**Calculated formation energy, lattice parameter a and transverse speed of sound of crystals of space group P-43m that contain carbon**

Below are calculated values of formation energy, lattice parameter a and transverse speed of sound for 8 crystals of space group P-43m that contain carbon. All calculations used PBE in GPAW.

\begin{tabular}{lrrr}
\hline
crystal & formation energy (eV/atom) & a (Å) & transverse speed of sound (km/s) \\
\hline
Si4Ge3C & 0.231 & 5.2988 & 4.08 \\
SiSn3C4 & 0.559 & 4.8976 & 4.05 \\
Ge5C3 & 0.602 & 4.9177 & 4.08 \\
Ge7C & 0.304 & 5.4860 & 3.05 \\
Si4GeC3 & 0.232 & 4.6962 & 5.48 \\
Si3SnC4 & 0.094 & 4.5555 & 5.75 \\
GeC7 & 0.719 & 3.8733 & 8.25 \\
Sn5C3 & 0.943 & 5.4934 & 2.39 \\
\hline
\end{tabular}

Crystals with a higher transverse speed of sound mostly have a smaller lattice parameter a. One exception is Si4Ge3C against SiSn3C4: Si4Ge3C has the higher transverse speed of sound (4.08 km/s against 4.05 km/s), yet its lattice parameter a is larger (5.2988 Å against 4.8976 Å). Of all entries, GeC7 has the highest transverse speed of sound (8.25 km/s). The lowest belongs to Sn5C3 (2.39 km/s).